Rhodium-doped crystals and their distance to the site's neighbours and substitution energy

We calculated distance to the site's neighbours and substitution energy for 6 rhodium-doped crystals with PET-OMat-S+D3(BJ), using UPET, and put the results in the table below.

| crystal | crystal structure | defect | mean distance to neighbours (Å) | substitution energy (eV) |
|---|---|---|---|---|
| Al2Fe | Fddd | Rh-doped, cell of 48 atoms | 2.597 | −1.229 |
| PtSnSe2S2 | P2/m | Rh-doped, cell of 24 atoms | 2.460 | −0.213 |
| ZnTe | zinc blende | Rh-doped, cell of 32 atoms | 2.564 | 1.989 |
| InSe | P-6m2 | Rh-doped, cell of 32 atoms | 2.453 | 2.212 |
| ZnS | P6_3mc | Rh-doped, cell of 36 atoms | 2.317 | 2.967 |
| SiC | P6_3mc | Rh-doped, cell of 32 atoms | 1.986 | 4.208 |

Distance to the site's neighbours and substitution energy mostly pull in opposite directions in this table. One exception is Rh-doped ZnTe against Rh-doped PtSnSe2S2: Rh-doped ZnTe has the larger distance to the site's neighbours (2.564 Å versus 2.460 Å), but its substitution energy is higher, 1.989 eV versus −0.213 eV.

The defect energies are for neutral defects, with atoms exchanged with the pure elements.